Calculated Poisson's ratio and transverse speed of sound of crystals that contain indium

We calculate the Poisson's ratio and transverse speed of sound of 10 crystals that contain indium with PET-OMat-S, using UPET, and collect the values in the table below.

```
crystal	structure	Poisson's ratio	transverse speed of sound (km/s)
In2Cu2Au	P3m1	0.37	1.6
In2CoAuSn6	C2	0.32	1.6
InCuSe2	Ima2	0.33	1.9
AlGa2InSb4	Cm	0.26	2.2
In2Co3Te2	R-3m	0.26	2.2
In2NiPd	C2/m	0.32	2.2
Ga2In2SbP3	Amm2	0.27	2.5
In2SN	R-3m	0.29	2.5
Y2Sc3In3N8	Pmm2	0.24	4.1
Sc2AlInN4	Cmmm	0.22	5.0
```

The mean transverse speed of sound is 3.9 km/s among the 3 crystals that contain nitrogen and 2.0 km/s among the others. In most cases, a crystal with a higher Poisson's ratio has a lower transverse speed of sound. In2SN and AlGa2InSb4 go against this tendency: In2SN has the higher Poisson's ratio (0.29 against 0.26), yet its transverse speed of sound is higher (2.5 km/s against 2.2 km/s).